Calculated band gaps of crystals of space group Imm2 that contain sulfur

We report the band gaps of 12 crystals of space group Imm2 that contain sulfur, calculated at the HSE06 level with the unnamed plane-wave code. Structural relaxation was carried out beforehand at the r2SCAN level. The mean atomic mass requires no calculation, as it is fixed by the chemical formula.

| crystal | mean atomic mass (u) | band gap (eV) |
|---|---|---|
| Mg5TeSe3S | 52 | 2.68 |
| Zn2CdS3 | 57 | 2.77 |
| Cu2GeTeS2 | 65 | 1.03 |
| Zn5TeSe3S | 72 | 2.11 |
| Zn3TeSeS | 72 | 2.14 |
| BeHg2S3 | 84 | 1.49 |
| MgHg2S3 | 87 | 1.51 |
| Cd5TeSe3S | 96 | 1.34 |
| Cd3TeSeS | 96 | 1.39 |
| CdHg2S3 | 102 | 0.92 |
| ZnHg2TeS2 | 110 | 0.73 |
| Hg5TeSe3S | 140 | 0.00 |

The mean atomic mass and the band gap broadly move in opposite directions: where the former is higher, the latter is usually smaller. MgHg2S3 and Cu2GeTeS2 run counter to this tendency. The mean atomic mass of MgHg2S3 (87 u) exceeds that of Cu2GeTeS2 (65 u), whereas the band gap of MgHg2S3 (1.51 eV) is larger than that of Cu2GeTeS2 (1.03 eV). Of the crystals considered, Zn2CdS3 has the largest band gap, at 2.77 eV, whereas Hg5TeSe3S has the smallest, at 0.00 eV.